For this exercise we calculated the defect formation energy and density of states near the Fermi level of 11 point defects in crystals that contain molybdenum with PBEsol, using the unnamed code, and collected the results in the table.

| crystal | crystal structure | defect | defect formation energy (eV) | DOS within 0.4 eV of the Fermi level (states/eV per atom) |
|---|---|---|---|---|
| NbWMo | P3m1 | Mo-on-Nb antisite, cell of 27 atoms | 0.12 | 0.5 |
| TiMo8 | I4/mmm | Ti-on-Mo antisite (next to 6 Mo and 2 Ti), cell of 27 atoms | −0.40 | 0.6 |
| Sr4AlMoO8 | Cmmm | Sr vacancy (site 1 of 2), cell of 27 atoms | 3.90 | 0.0 |
| WMo8 | I4/mmm | O interstitial, cell of 28 atoms | 0.11 | 0.7 |
| W6Mo | C2/m | W vacancy (next to 1 Mo and 7 W), cell of 27 atoms | 3.47 | 0.5 |
| OsMo3 | Pm-3n | Mo vacancy, cell of 31 atoms | 2.63 | 0.9 |
| Ta3WMo2 | Amm2 | Ta vacancy (next to 4 Mo, 8 Ta and 2 W), cell of 23 atoms | 3.60 | 0.8 |
| VMoB4 | Pmmm | V vacancy, cell of 23 atoms | 1.82 | 0.4 |
| TaMoN2 | P-6 | Ta vacancy (6-fold site), cell of 35 atoms | 1.28 | 0.4 |
| WMoSi3Ge | Amm2 | W-on-Mo antisite, cell of 36 atoms | 0.51 | 0.2 |
| Ta2WMoP4 | Amm2 | Ta vacancy (site 1 of 2), cell of 23 atoms | 3.53 | 0.4 |

The defect formation energy is highest for the Sr vacancy in Sr4AlMoO8, at 3.90 eV, and lowest for the Ti-on-Mo antisite in TiMo8, at −0.40 eV. The defect formation energy does not follow the density of states near the Fermi level in any recognisable way in this set. We treat the defects as neutral, and the defect energies are given for exchange of atoms with the pure elements.